The following table contains calculated distance to the site's neighbours and change in volume per atom for 13 point defects in crystals that contain germanium. All calculations used PBEsol and were run in GPAW.

| crystal | crystal structure | defect | mean distance to neighbours (Å) | change in volume (%) |
|---|---|---|---|---|
| Ti2Zn3Ge3 | C2/m | Li-doped, cell of 24 atoms | 2.774 | -0.184 |
| Ca2Ge | Pnma | 25% As | 3.193 | -0.255 |
| Si3Ge4Sn | Cm | 16.7% Ga | 2.442 | 0.776 |
| SiGe5 | P-3m1 | 3.33% In | 2.571 | 0.943 |
| SiGe | Cmc2_1 | 12.5% Ga, +2.4% biaxial strain in the (10-10) plane | 2.461 | -0.430 |
| Si3Ge3N8 | Pm | O-doped, cell of 28 atoms | 1.882 | 1.386 |
| GeSn | P3m1 | 6.25% In, +1% biaxial strain in the (0001) plane | 2.715 | 0.327 |
| TiGe3O8 | C2/m | 6.25% N | 1.939 | 0.791 |
| WSiGe | I4mm | Ni-doped, cell of 27 atoms | 2.633 | -0.240 |
| Si7Ge5 | Cm | 4.76% Al | 2.439 | 0.669 |
| Si5Ge2C3 | Imm2 | 20% Ga | 2.022 | 1.645 |
| GeO2 | rutile | 25% F | 2.200 | 14.038 |
| Ge7C | P-43m | N-doped, cell of 32 atoms | 2.129 | 0.397 |

In most cases, a crystal whose change in volume per atom is larger has a distance to the site's neighbours that is smaller. SiGe5 with 3.33% In and N-doped Ge7C provide a counterexample. The change in volume per atom of SiGe5 with 3.33% In is larger (0.943 % against 0.397 %), but the distance to the site's neighbours of SiGe5 with 3.33% In is larger (2.571 Å against 2.129 Å). The same departure from the trend is seen for Li-doped Ti2Zn3Ge3 and SiGe with 12.5% Ga: the change in volume per atom is larger for Li-doped Ti2Zn3Ge3 (-0.184 %) than for SiGe with 12.5% Ga (-0.430 %), but the distance to the site's neighbours of Li-doped Ti2Zn3Ge3 (2.774 Å) is larger than that of SiGe with 12.5% Ga (2.461 Å).